Crystals of three elements: calculated volume per atom, extinction coefficient at 193 nm and band gap

For 10 crystals of three elements, the volume per atom, extinction coefficient at 193 nm and band gap were calculated with PBEsol in VASP. The values are collected in the following table.

```
crystal,structure,volume per atom (Å³),extinction coefficient at 193 nm,band gap (eV)
FeRuSi4,Pmma,13.2,3.115,0.00
Ga8AgAu,C222,18.2,1.887,0.00
CrW3O12,I4mm,13.6,1.441,0.00
In8AgAu,C222,24.3,1.707,0.00
Ag4TeS5,I4/m,18.5,1.709,0.00
CdSiAs2,I-42d,23.8,2.432,0.58
Ca4H7F,P-43m,13.0,0.836,0.85
Ba3SnO4,Amm2,19.6,0.937,1.54
YAlO3,cubic perovskite,9.9,1.471,2.80
Ca4H3F5,P-43m,13.2,0.409,4.70
```

For most pairs of crystals, the one with the higher extinction coefficient at 193 nm has the smaller band gap. The comparison of CdSiAs2 with CrW3O12 departs from the trend: the extinction coefficient at 193 nm is 2.432 for CdSiAs2 and 1.441 for CrW3O12, but the band gap is 0.58 eV and 0.00 eV, so CdSiAs2 has the larger value.

The trend also fails for YAlO3 relative to Ca4H7F. Although the extinction coefficient at 193 nm of YAlO3, at 1.471, is higher than the 0.836 of Ca4H7F, the band gap of YAlO3 is larger, with 2.80 eV compared with 0.85 eV. The extinction coefficient at 193 nm ranges from 0.409 for Ca4H3F5 to 3.115 for FeRuSi4. Band gaps calculated with PBEsol are usually smaller than measured ones.